Below are calculated values of estimated Vickers hardness and volume per atom for 14 elemental crystals. All calculations used PET-OMAD-S in UPET 0.3.1.

| crystal | structure | estimated Vickers hardness (GPa) | volume per atom (Å³) |
|---|---|---|---|
| Sn | Cmcm | 2.07 | 37.634 |
| Sn | R-3 | 3.00 | 30.540 |
| Ge | I4/mmm | 4.30 | 24.224 |
| Ge | Ia-3 | 4.55 | 20.858 |
| Si | I4/mmm | 5.37 | 21.145 |
| Ge | R-3 | 5.55 | 20.389 |
| Si | Ia-3 | 5.86 | 17.963 |
| Ge | diamond | 5.95 | 22.805 |
| Si | R-3 | 6.28 | 17.625 |
| Si | C2/m | 7.16 | 20.822 |
| Si | diamond | 7.66 | 20.048 |
| C | I4/mmm | 62.98 | 5.936 |
| C | diamond | 71.13 | 5.614 |
| C | P6_3/mmc | 74.19 | 5.640 |

Most crystals with a higher estimated Vickers hardness show a smaller volume per atom. Si (C2/m) departs from the tendency relative to Si (Ia-3): a higher estimated Vickers hardness (7.16 GPa against 5.86 GPa) with a larger volume per atom (20.822 Å³ against 17.963 Å³).